For this exercise, the band gaps of 10 crystals that contain calcium were calculated with HLE17, using VASP, and collected in the table below. The calculations started from structures that had been relaxed with r2SCAN. Unlike the other columns, the mean atomic mass was not calculated but taken from the chemical formula.

| crystal | structure | mean atomic mass (u) | band gap (eV) |
|---|---|---|---|
| Sr2CaTe3 | P-3m1 | 99.69 | 2.48 |
| Ca2MgSe3 | P-3m1 | 56.90 | 2.98 |
| Sr2CaS3 | P-3m1 | 51.92 | 3.36 |
| Ba2SrCaO8 | Immm | 44.20 | 3.78 |
| BaCaO4 | Cmmm | 40.23 | 3.53 |
| Ca2MgS3 | P-3m1 | 33.44 | 3.34 |
| CaNbVO6 | Cm | 31.10 | 2.42 |
| CaNbVO6 | P-1 | 31.10 | 2.62 |
| CaV2O6 | C2/m | 26.44 | 2.72 |
| CaCN2 | P6_3/mmc | 20.03 | 4.39 |

We found no clear connection between band gap and mean atomic mass among these crystals. Reading down the column, we found the largest band gap for CaCN2 (4.39 eV) and the smallest band gap for CaNbVO6 (Cm) (2.42 eV). Taking only the 3 crystals that contain vanadium, we obtained a mean band gap of 2.59 eV, compared with 3.41 eV for all others.